The table lists the mean nearest-neighbour distance and minimum optical phonon frequency of 8 crystals that contain tungsten, as calculated with MACE-MPA-0 in MACE. It should be kept in mind that the mean atomic mass is given by the formula alone.

| crystal | mean nearest-neighbour distance (Å) | min. optical phonon at Γ (cm⁻¹) | mean atomic mass (u) |
|---|---|---|---|
| TaWMo2 (Cmm2) | 2.73 | 98.13 | 139.2 |
| WSiGe (Fmm2) | 2.62 | 105.34 | 94.9 |
| Co4WMo (F-43m) | 2.47 | 28.93 | 85.9 |
| TaCrWAsP2 (Cm) | 2.45 | 79.38 | 92.3 |
| Hf3WC4 (Pm-3m) | 2.28 | 122.65 | 95.9 |
| HfW2CN2 (I4/mmm) | 2.17 | −27.16 | 97.7 |
| WTeO6 (Pmma) | 1.92 | −130.30 | 50.9 |
| W2SiGeO8 (P3m1) | 1.75 | −76.76 | 49.7 |

The minimum optical phonon frequency ranges from −130.30 cm⁻¹ for WTeO6 to 122.65 cm⁻¹ for Hf3WC4. Where the minimum optical phonon frequency is higher, the mean nearest-neighbour distance is mostly larger too. One exception is given by Hf3WC4, whose minimum optical phonon frequency (122.65 cm⁻¹) is higher than that of TaWMo2 (98.13 cm⁻¹) while its mean nearest-neighbour distance (2.28 Å) is smaller than that of TaWMo2 (2.73 Å). The phonon frequencies are tabulated with imaginary frequencies given a negative sign. An imaginary frequency signals that the structure, as set up, is not stable.